For 11 point defects in crystals that contain tantalum, the table gives the change in volume per atom and distance to the site's neighbours obtained from MACE-MPA-0 calculations in MACE.

```
crystal     crystal structure                      defect  change in volume (%)  mean distance to neighbours (Å)
TaPbSe2                 P-6m2                    11.1% As                 -1.02                           3.2578
HfTaSi                   Fmmm                    12.5% Nb                  0.15                           3.0994
Ta                        bcc  In-doped, cell of 32 atoms                  0.26                           2.9404
TaAl3                  I4/mmm  Zr-doped, cell of 36 atoms                  1.20                           2.8251
TaNbCo3Ru3              P-4m2                    8.33% Ir                  0.10                           2.7124
TaAs2                    C2/m                    12.5% Ge                 -0.10                           2.7002
Ta2Ni                  I4/mcm  Co-doped, cell of 24 atoms                 -0.09                           2.5884
HfTa4NbC6                P2/m   B-doped, cell of 24 atoms                  0.76                           2.2584
ZrTa6C7                  R-3m                    16.7% Mo                 -0.85                           2.2128
LiTaO3                    R3c  Zn-doped, cell of 40 atoms                  1.16                           2.1765
TaVO5                    Pnma  Mo-doped, cell of 28 atoms                 -0.55                           1.9777
```

Of all entries, Zr-doped TaAl3 shows the largest change in volume per atom and TaPbSe2 with 11.1% As the smallest, with 1.20 % and -1.02 % respectively. Across this set, the change in volume per atom does not follow the distance to the site's neighbours in any clear way. Although the distance to the site's neighbours of ZrTa6C7 with 16.7% Mo (2.2128 Å) is close to that of Zn-doped LiTaO3 (2.1765 Å), the changes in volume per atom are clearly apart, -0.85 % and 1.16 %.